The table below lists the work function and density of states near the Fermi level of 8 films that contain gold, all calculated with r2SCAN in VASP. Before these calculations, all structures were relaxed with PBEsol.

```
crystal            crystal structure                     film  work function (eV)  DOS within 0.2 eV of the Fermi level (states/eV per atom)
AuSe(010)                       C2/m                    3.7 Å                4.31                                                       0.20
InAu3BiSb(010)                P2_1/m                    4.1 Å                4.40                                                       0.37
AuSn4(001)                         –  10 Å, Sn at the surface                4.49                                                       0.42
LaAu2(110)                         –   8 Å, Au at the surface                3.34                                                       0.71
Sr2AuC(001)                     Cmcm                   12.5 Å                2.88                                                       0.80
AuO2(001)                          –   7 Å, Au at the surface                6.62                                                       0.90
Hf2Au(001)                         –  12 Å, Hf at the surface                4.15                                                       1.37
Ag4Au2Pd21(10-11)                  –  11 Å, Au at the surface                5.09                                                       1.45
```

We could not find any clear connection between the work function and the density of states near the Fermi level in these crystals. Of all the crystals in the table, Ag4Au2Pd21(10-11) has the highest density of states near the Fermi level at 1.45 states/eV per atom, while AuSe(010) has the lowest at 0.20 states/eV per atom.